Minimum direct gap, electron affinity and ionisation energy for a set of single layers

Below, 11 single layers are compared by their minimum direct gap, electron affinity and ionisation energy. Every entry is a calculated result, obtained with PBE in SIESTA.

| crystal | minimum direct gap (eV) | electron affinity (eV) | ionisation energy (eV) |
|---|---|---|---|
| InCl | 2.9 | 2.22 | 5.048 |
| TiPtSe2S2 | 0.3 | 5.31 | 5.539 |
| PtSnSe2S2 | 1.2 | 4.79 | 5.596 |
| BTeCl | 2.5 | 3.07 | 5.606 |
| Hf3Se2S4 | 1.1 | 4.99 | 5.925 |
| In2Se3 | 0.8 | 5.65 | 6.196 |
| TiSnS4 | 0.6 | 6.35 | 6.519 |
| TlTeCl | 1.2 | 5.40 | 6.577 |
| MgHgCl4 | 2.9 | 4.81 | 7.743 |
| MgCdCl4 | 4.3 | 3.78 | 8.054 |
| MgZnCl4 | 4.8 | 3.31 | 8.077 |

The electron affinity and the minimum direct gap tend to move in opposite directions. The tendency does not hold for In2Se3 and TiPtSe2S2. Of the two, In2Se3 has the larger electron affinity, at 5.65 eV compared with 5.31 eV. Its minimum direct gap, however, is larger: 0.8 eV compared with 0.3 eV. Among the 3 entries that contain magnesium, the mean minimum direct gap is 4.0 eV. Among the other entries, it is 1.3 eV. The minimum direct gap ranges from 0.3 eV for TiPtSe2S2 to 4.8 eV for MgZnCl4.